Below are 14 crystals that contain sulfur. Their bulk modulus, volume per atom and Debye temperature come from calculations with MACE-MPA-0 in MACE 0.3.16.

| crystal | structure | bulk modulus (GPa) | volume per atom (Å³) | elastic Debye temperature (K) |
|---|---|---|---|---|
| Al2Ga2Bi2S9 | Pbam | 30.56 | 23.61 | 261 |
| MgCd5Se3S3 | Pm | 45.27 | 27.71 | 195 |
| Mg6TeSe4S | P3m1 | 45.69 | 27.60 | 253 |
| EuS | rock salt | 52.43 | 25.12 | 278 |
| Cu2HgSnSe2S2 | Fmm2 | 53.89 | 23.68 | 204 |
| Zn5TeSe2S2 | Imm2 | 56.30 | 23.37 | 263 |
| Mg2AlAgS4 | I-42m | 58.35 | 22.40 | 300 |
| CdCuAgSiS4 | I-4 | 60.57 | 21.18 | 259 |
| AgAsS2 | R-3m | 69.32 | 19.34 | 252 |
| Sr2TiOsS6 | I4/m | 77.72 | 20.96 | 289 |
| HfMoS3 | P2_1/m | 87.60 | 18.12 | 347 |
| Fe2TeSeS2 | Pm | 95.82 | 15.97 | 406 |
| PdS | P4_2/mmc | 99.62 | 19.34 | 243 |
| FeCo2S4 | spinel | 151.95 | 14.32 | 492 |

The volume per atom and the bulk modulus tend to move in opposite directions. A crystal with a larger volume per atom usually has a lower bulk modulus. Mg6TeSe4S does not fit the trend when compared with Al2Ga2Bi2S9. It has the larger volume per atom of the two (27.60 Å³ and 23.61 Å³). However, its bulk modulus is higher (45.69 GPa and 30.56 GPa). The bulk modulus is highest for FeCo2S4, at 151.95 GPa. It is lowest for Al2Ga2Bi2S9, at 30.56 GPa. We cannot tell from these calculations whether every crystal here can be made. Some are only on paper.